I calculated the ionisation energy, electron affinity and band gap of 17 sheets that contain sulfur with rev-vdW-DF2 in Quantum ESPRESSO 7.5, and the table below lists the results.

```
crystal                       form  ionisation energy (eV)  electron affinity (eV)  band gap (eV)
Ge6Sn2Se5S3           single layer                     4.9                     3.8           1.08
GeS                       5 layers                     5.1                     3.9           1.21
WS2          turned 180°, S over S                     5.8                     4.1           1.66
WMoS4                 single layer                     6.0                     4.3           1.77
MoS2                      3 layers                     5.6                     4.5           1.08
Sn2SbS2I3                 2 layers                     5.5                     4.6           0.96
WS3                   single layer                     5.9                     4.9           1.08
PtSeS                     3 layers                     5.4                     5.0           0.33
Ge2Sb2S5       parallel, S over Sb                     5.6                     5.1           0.55
Hf3Se5S               single layer                     5.8                     5.1           0.71
ZrHf4S10              single layer                     6.5                     5.4           1.15
ZrHfS4                    2 layers                     6.5                     5.5           1.04
PdPtS4                    2 layers                     5.8                     5.5           0.25
ZrS2                      4 layers                     6.5                     5.6           0.93
Hf3TiS8                   2 layers                     6.4                     5.7           0.71
Hf2TiS6                   2 layers                     6.3                     5.7           0.64
HfS2                      2 layers                     6.8                     6.1           0.74
```

Crystals with a higher ionisation energy mostly have a larger electron affinity as well, though not without exceptions. Compare WMoS4 with Ge2Sb2S5: the first has the higher ionisation energy (6.0 eV against 5.6 eV) and still the smaller electron affinity (4.3 eV against 5.1 eV). The 3 crystals that contain germanium have a mean ionisation energy of 5.2 eV, the others one of 6.1 eV.